We calculated the minimum optical phonon frequency and volume per atom for 11 crystals that contain palladium, using LDA in GPAW 26.7.0, and collected the results in the table that follows.

| crystal | structure | min. optical phonon at Γ (cm⁻¹) | volume per atom (Å³) |
|---|---|---|---|
| PdPtSe2S2 | P2_1/c | 10.98 | 19.8 |
| Rb2PdTe2 | Immm | 42.87 | 32.4 |
| PdGe | NiAs type | 92.39 | 16.1 |
| HgPd2Sb | Heusler | 100.00 | 17.3 |
| ScAlPd2 | Heusler | 103.04 | 15.2 |
| LiIn2Pd | Heusler | 129.84 | 16.6 |
| MgPd3 | Cu3Au type | 143.69 | 14.4 |
| TiPd3 | Cu3Au type | 146.56 | 14.1 |
| LiGa2Pd | Heusler | 150.76 | 13.6 |
| LiAl2Pd | Heusler | 201.14 | 13.5 |
| PdSi2 | fluorite | 251.62 | 15.6 |

Looking across the table, a larger volume per atom tends to come with a lower minimum optical phonon frequency. The tendency does not hold for every pair. PdSi2 has the larger volume per atom (15.6 Å³ against 14.1 Å³ for TiPd3), yet its minimum optical phonon frequency of 251.62 cm⁻¹ is higher than that of TiPd3, at 146.56 cm⁻¹. If you run down the column, Rb2PdTe2 has the largest volume per atom at 32.4 Å³, and LiAl2Pd has the smallest at 13.5 Å³.